Listed below are 10 crystals of four elements together with their density of states near the Fermi level, net spin moment per atom and formation energy. These values were obtained from calculations with PBEsol performed in GPAW. The calculations gave no indication of whether every crystal considered could be synthesized. Some were known only as hypothetical structures.

```
crystal               DOS within 0.2 eV of the Fermi level (states/eV per atom)  net moment per atom (μB)  formation energy (eV/atom)
Co2NiCu2Ru3 (C222)                                                          1.4                      0.31                       0.225
Ti2FeTe3Se (Cm)                                                             0.9                      0.26                      −0.641
Fe5Co2NiPt2 (P4/mmm)                                                        0.8                      1.82                      −0.064
Ti4WCN4 (P3m1)                                                              0.6                      0.10                      −1.141
VRuBi2O6 (P4/mmm)                                                           0.6                      0.06                      −1.237
Al4Co2NiIr (Pmm2)                                                           0.5                      0.08                      −0.674
MnMoB2O6 (R-3)                                                              0.4                      0.70                      −1.970
CdCu2SnO4 (Imm2)                                                            0.4                      0.09                      −0.690
Ba2FeHgO4 (P4/mmm)                                                          0.2                      0.40                      −1.850
Sr2CuWO6 (Fm-3m)                                                            0.2                      0.10                      −2.293
```

The formation energy and the density of states near the Fermi level tended to rise together: where the formation energy was higher, the density of states near the Fermi level was usually higher as well. This did not hold for CdCu2SnO4 and VRuBi2O6. The formation energy of CdCu2SnO4, −0.690 eV/atom, exceeded that of VRuBi2O6, −1.237 eV/atom, but the density of states near the Fermi level of CdCu2SnO4 was lower, at 0.4 states/eV per atom against 0.6 states/eV per atom. The 5 crystals that contain oxygen had a mean density of states near the Fermi level of 0.4 states/eV per atom, against 0.8 states/eV per atom for the others.